Defect formation energy, maximum shift of a host atom and outward shift of the neighbours for a set of oxygen vacancies

Calculations with r2SCAN+D4 in the unnamed code give the defect formation energy, maximum shift of a host atom and outward shift of the neighbours of the 16 oxygen vacancies listed here.

| crystal | crystal structure | defect | defect formation energy (eV) | max. shift of a host atom (Å) | mean outward shift of neighbours (Å) |
|---|---|---|---|---|---|
| LaAgO2 | P6_3/mmc | O vacancy, cell of 31 atoms | 4.57 | 0.349 | -0.349 |
| In4AsPO10 | P1 | O vacancy (site 5 of 10), cell of 31 atoms | 2.81 | 0.286 | -0.252 |
| InCu7O4 | C2/m | O vacancy (3-fold site), cell of 23 atoms | 2.53 | 0.531 | -0.239 |
| ThSiO4 | I4_1/amd | O vacancy, cell of 35 atoms | 6.40 | 0.189 | -0.182 |
| Bi2SeO5 | Aem2 | O vacancy (site 4 of 6), cell of 31 atoms | 2.63 | 0.491 | -0.166 |
| Ba2SiO4 | Pnma | O vacancy (site 1 of 3), cell of 27 atoms | 6.25 | 0.148 | -0.142 |
| Mg2Zn5O7 | R3m | O vacancy (site 6 of 7), cell of 41 atoms | 4.79 | 0.184 | -0.137 |
| Ba2BiSbCl2O4 | Amm2 | O vacancy, cell of 29 atoms | 4.14 | 0.199 | -0.135 |
| MgZnSiO4 | Imma | O vacancy (next to 1 Mg, 1 Si and 2 Zn), cell of 27 atoms | 5.72 | 0.271 | -0.131 |
| InGaZnO4 | Imma | O vacancy (next to 2 Ga, 1 In and 1 Zn), cell of 27 atoms | 4.78 | 0.729 | -0.077 |
| AlGa3O6 | R3 | O vacancy (site 2 of 2), cell of 39 atoms | 5.85 | 0.467 | -0.070 |
| Mg3Zn2O5 | R-3m | O vacancy (next to 6 Mg), cell of 39 atoms | 7.49 | 0.015 | 0.014 |
| MgZnO2 | R-3m | O vacancy (next to 6 Mg), cell of 31 atoms | 7.46 | 0.016 | 0.015 |
| Ba6NO3F2 | C2/m | O vacancy (site 1 of 2), cell of 35 atoms | 6.49 | 0.115 | 0.099 |
| Ca3InO | Pm-3m | O vacancy, cell of 34 atoms | 6.81 | 0.128 | 0.127 |
| K2O | antifluorite | O vacancy, cell of 47 atoms | 1.45 | 0.209 | 0.209 |

On the whole, the crystals whose maximum shift of a host atom is larger are those whose defect formation energy is lower. The O vacancy in InGaZnO4 and the O vacancy in K2O go against this tendency. The maximum shift of a host atom of the O vacancy in InGaZnO4 is larger (0.729 Å against 0.209 Å), while its defect formation energy is higher: 4.78 eV against 1.45 eV. The maximum shift of a host atom ranges from 0.015 Å for the O vacancy in Mg3Zn2O5 to 0.729 Å for the O vacancy in InGaZnO4. The defects are neutral, and their energies are for atoms exchanged with the pure elements.